Calculations with rev-vdW-DF2, performed in VASP, provide the minimum direct gap and effective hole mass of the 12 crystals of space group Cm tabulated below.

| crystal | minimum direct gap (eV) | hole mass (mₑ) |
|---|---|---|
| MgGeO2 | 2.03 | 1.810 |
| Al3PSeS2 | 1.62 | 0.932 |
| GeSn7O8 | 1.58 | 1.036 |
| CdSnO2 | 1.51 | 3.256 |
| W4Te3Se5 | 1.02 | 1.104 |
| CdPbTe2 | 1.00 | 0.227 |
| W4Se5O3 | 0.98 | 0.790 |
| CdSn3O4 | 0.98 | 1.521 |
| WMoTe2Se2 | 0.97 | 1.492 |
| Sn4Se5S3 | 0.66 | 0.823 |
| Sb2Te2S | 0.35 | 0.200 |
| Mo4Te5S3 | 0.32 | 2.046 |

Within this set, the effective hole mass shows no evident dependence on the minimum direct gap. Of all crystals listed, CdSnO2 shows the largest effective hole mass (3.256 mₑ). At the other end of the range stands Sb2Te2S, with 0.200 mₑ.